Using PySCF with LDA, we calculated the minimum direct gaps of 7 crystals of space group P3m1 that contain selenium, and the results are collected in the table. Before the calculations, each structure was relaxed with r2SCAN+rVV10. Values of mean atomic mass follow from the formula alone.

| crystal | minimum direct gap (eV) | mean atomic mass (u) |
|---|---|---|
| Mo2Te2SeS | 0.221 | 93 |
| GeBi3SbSe7 | 0.222 | 115 |
| Mo4Te7Se | 0.604 | 113 |
| ScGeBi3Se7 | 0.631 | 108 |
| Mo2Te3Se | 0.809 | 109 |
| W2Te3Se | 0.840 | 138 |
| PtSn3SeS7 | 1.102 | 71 |

Among all entries, PtSn3SeS7 shows the largest minimum direct gap (1.102 eV) and Mo2Te2SeS the smallest (0.221 eV). In this set, knowing the minimum direct gap of a crystal says little about its mean atomic mass.